Minimum direct gap, density and volume per atom computed for a set of crystals that contain nitrogen

This table records the minimum direct gap, density and volume per atom obtained for 7 crystals that contain nitrogen. All values were calculated with PBE+D4 in CP2K 2026.2.

| crystal | minimum direct gap (eV) | density (g/cm³) | volume per atom (Å³) |
|---|---|---|---|
| Li4HN (I4_1/a) | 2.388 | 1.23 | 9.62 |
| AlBN2 (P-3m1) | 2.013 | 2.29 | 11.93 |
| AlBN2 (P-6m2) | 2.250 | 2.29 | 11.93 |
| AlB3N4 (Imm2) | 3.116 | 2.46 | 9.75 |
| Si2N2O (Cmc2_1) | 5.865 | 2.81 | 11.83 |
| Ca3SbN (Pm-3m) | 0.338 | 3.73 | 22.77 |
| Ga4PN3 (Imm2) | 0.289 | 5.36 | 13.63 |

Crystals with a larger volume per atom mostly had a smaller minimum direct gap. One exception was Si2N2O: its volume per atom was larger than that of Li4HN (11.83 Å³ against 9.62 Å³), yet its minimum direct gap was larger (5.865 eV against 2.388 eV). The volume per atom of AlBN2 (P-3m1) (11.93 Å³) was close to that of Si2N2O (11.83 Å³). Their minimum direct gap, however, was clearly different, at 2.013 eV and 5.865 eV.